Calculations with VASP 6.6.1 at the r2SCAN+D3(BJ) level supply the effective electron mass, effective hole mass and band gap of the 7 crystals of space group R3m assembled in the table. The structures had been optimised beforehand with PBE, a different method from that of the present calculations. The mean atomic mass given in the table is not a calculated result but follows directly from the chemical formula.

```
crystal      mean atomic mass (u)  electron mass (mₑ)  hole mass (mₑ)  band gap (eV)
KNaLi2I2Cl2                 50.08                0.43           0.843          4.068
Al4SbAsP2                   45.82                0.34           0.278          0.571
Al2TeC                      48.39                0.31           0.281          0.367
Mg6HgTe7                    88.54                0.15           0.293          1.127
Zn6HgTe7                   106.15                0.08           0.272          0.819
Cd6HgTe7                   126.30                0.06           0.177          0.596
Ga5As4P                     67.93                0.05           0.116          0.811
```

On the whole, the effective hole mass and the effective electron mass rise together: where the effective hole mass is larger, the effective electron mass is usually larger too. One departure from the trend concerns Mg6HgTe7 and Al4SbAsP2. Although the effective hole mass of Mg6HgTe7 is larger, at 0.293 mₑ compared with 0.278 mₑ, its effective electron mass is smaller, 0.15 mₑ against 0.34 mₑ. Ga5As4P has the smallest effective hole mass in the table, 0.116 mₑ, whereas that of KNaLi2I2Cl2, 0.843 mₑ, is the largest.